Below are 17 crystals of space group P2/m that contain germanium with their lattice parameter b and minimum optical phonon frequency. Each value was computed in VASP 6.6.1 at the PBEsol level.

```
crystal    b (Å)  min. optical phonon at Γ (cm⁻¹)
Si3GeO8     2.73                              197
SiGe3O8     2.84                              165
TiGe3O8     2.89                              103
Ti3GeO8     2.92                               83
SiGe2SnO8   2.92                              142
HfGe3O8     2.97                              111
Ge3SnO8     2.98                              132
Mg4GeSnO8   3.00                              124
Hf2SiGeO8   3.00                               95
Hf2TiGeO8   3.07                             -145
Hf2GeSnO8   3.13                               87
GeSn3O8     3.15                              108
ZrHf2GeO8   3.15                               86
Ti2SiGe     3.77                              100
Si3Ge       3.87                               73
Si5Ge       3.87                               78
GeBiTe2     4.24                              -91
```

In most cases, where the minimum optical phonon frequency is higher, the lattice parameter b is smaller. GeSn3O8 goes against this. Its minimum optical phonon frequency is higher than that of Ti3GeO8 (108 cm⁻¹ against 83 cm⁻¹). Yet its lattice parameter b is larger (3.15 Å against 2.92 Å). Ge3SnO8 and TiGe3O8 are another exception. Ge3SnO8 has the higher minimum optical phonon frequency, 132 cm⁻¹ against 103 cm⁻¹. Yet its lattice parameter b is larger, 2.98 Å against 2.89 Å.

The minus sign on a frequency marks it as imaginary. One imaginary frequency is enough to show that the structure is unstable in this form.